This table covers 10 films with (100) faces. For each it gives electron affinity, ionisation energy and minimum direct gap, as calculated with HSE06@PBE using GPAW 26.7.0. The structures were relaxed with PBE before these calculations.

| crystal | crystal structure | film | electron affinity (eV) | ionisation energy (eV) | minimum direct gap (eV) |
|---|---|---|---|---|---|
| Na3HF2(100) | C2/m | 10.0 Å | 0.848 | 5.3 | 4.6 |
| MgH2(100) | rutile | 11.3 Å | 2.427 | 6.8 | 4.7 |
| SiGe(100) | Pmma | 4.0 Å, H-capped | 2.589 | 5.4 | 2.8 |
| AlGaO3(100) | C2/m | 5.9 Å | 3.479 | 8.2 | 4.7 |
| Zn2CdS3(100) | I-4m2 | 7.9 Å | 3.742 | 6.7 | 3.0 |
| ZnAs(100) | Pbca | 8.6 Å | 4.069 | 5.4 | 1.5 |
| In2Se3(100) | Imm2 | 6.2 Å | 4.135 | 6.4 | 2.4 |
| As2Te3(100) | C2/m | 20.9 Å | 4.182 | 5.0 | 1.0 |
| GaIn2N3(100) | Cmc2_1 | 15.6 Å | 4.687 | 5.9 | 1.2 |
| GaPO4(100) | I-4 | 7.5 Å | 4.974 | 9.8 | 4.9 |

Of these crystals, GaPO4(100) has the highest ionisation energy, at 9.8 eV. As2Te3(100) has the lowest ionisation energy, at 5.0 eV. In general, the larger the minimum direct gap, the higher the ionisation energy. An exception is Na3HF2(100). It has a larger minimum direct gap than In2Se3(100) (4.6 eV and 2.4 eV), yet a lower ionisation energy (5.3 eV and 6.4 eV). Of these crystals, 3 contain gallium. Their mean ionisation energy is 8.0 eV, against 5.9 eV for the others.